# Computed electron affinity, ionisation energy and minimum direct gap for a set of films that contain oxygen

For each of 11 films that contain oxygen, the workflow calculated the electron affinity, ionisation energy and minimum direct gap with LAK, using VASP 6.6.1. The results are collected in the following table. These calculations start from structures relaxed in a preceding step with PBE.

| crystal | crystal structure | film | electron affinity (eV) | ionisation energy (eV) | minimum direct gap (eV) |
|---|---|---|---|---|---|
| SrO(001) | rock salt | 15.6 Å | 1.10 | 3.9 | 2.75 |
| BaSeO4(100) | Pnma | 13.7 Å | 1.88 | 6.1 | 4.27 |
| ZrO2(100) | – | 9 Å, Zr at the surface | 2.05 | 5.4 | 3.53 |
| Y2Si3N4O3(100) | P-42_1m | 3.8 Å | 2.27 | 5.3 | 3.06 |
| MgO(110) | rock salt | 18.0 Å | 2.42 | 5.0 | 2.54 |
| ZrHfO4(010) | P2_1/m | 5.4 Å | 2.44 | 5.9 | 3.45 |
| Al2O3(10-11) | R-3c | 7.9 Å | 3.38 | 7.7 | 4.40 |
| Ta2O5(010) | Cmmm | 6.6 Å | 3.38 | 5.9 | 3.43 |
| ZrTiO4(010) | P2_12_12 | 10.3 Å | 3.78 | 7.1 | 3.33 |
| TiSnPb2O6(100) | I4/m | 8.5 Å | 3.99 | 6.1 | 2.36 |
| Ag2SO4(001) | Fddd | 6.1 Å | 4.74 | 6.8 | 2.04 |

Looking at the ionisation energy column, Al2O3(10-11) stands at the top with 7.7 eV, whereas SrO(001), at 3.9 eV, has the lowest ionisation energy of the table. In general, a larger electron affinity goes along with a higher ionisation energy in these crystals, with some exceptions.

The comparison between MgO(110) and BaSeO4(100) departs from this pattern, since MgO(110) has the larger electron affinity, 2.42 eV against 1.88 eV, while its ionisation energy is lower, 5.0 eV against 6.1 eV. Another case that does not follow the tendency involves TiSnPb2O6(100) and Al2O3(10-11). The electron affinity of TiSnPb2O6(100) is larger (3.99 eV against 3.38 eV), but its ionisation energy of 6.1 eV is lower than that of Al2O3(10-11), which is 7.7 eV.